Outward shift of the neighbours and maximum shift of a host atom of point defects in crystals that contain sulfur

Here we collect 7 point defects in crystals that contain sulfur together with their outward shift of the neighbours and maximum shift of a host atom. Every value was calculated with rev-vdW-DF2, using Quantum ESPRESSO.

| crystal | crystal structure | defect | mean outward shift of neighbours (Å) | max. shift of a host atom (Å) |
|---|---|---|---|---|
| TaWTeS3 | P3m1 | S-on-Te antisite, cell of 24 atoms | -0.05 | 0.06 |
| NbMoSe2S2 | P3m1 | Se vacancy (site 2 of 4), cell of 35 atoms | 0.04 | 0.06 |
| Ge2SeS | Pmn2_1 | S-on-Se antisite, cell of 32 atoms | -0.08 | 0.09 |
| Ta2PdS6 | C2/m | Pd-on-S antisite (site 2 of 3), cell of 27 atoms | 0.02 | 0.09 |
| NbW2MoS8 | P3m1 | S vacancy (site 5 of 8), cell of 35 atoms | 0.01 | 0.10 |
| PbS | P6_3mc | S vacancy, cell of 35 atoms | -0.09 | 0.14 |
| Sr2Pb2SO3 | Fmm2 | S vacancy, cell of 31 atoms | -0.19 | 0.75 |

The outward shift of the neighbours is largest for the Se vacancy in NbMoSe2S2, at 0.04 Å, and smallest for the S vacancy in Sr2Pb2SO3, at -0.19 Å. In most of the table, the maximum shift of a host atom falls as the outward shift of the neighbours rises, so that a larger outward shift of the neighbours tends to come with a smaller maximum shift of a host atom. The Pd-on-S antisite in Ta2PdS6 and the S-on-Te antisite in TaWTeS3 go against the tendency. Although the outward shift of the neighbours of the Pd-on-S antisite in Ta2PdS6 is larger (0.02 Å versus -0.05 Å), its maximum shift of a host atom is larger than that of the S-on-Te antisite in TaWTeS3 (0.09 Å versus 0.06 Å).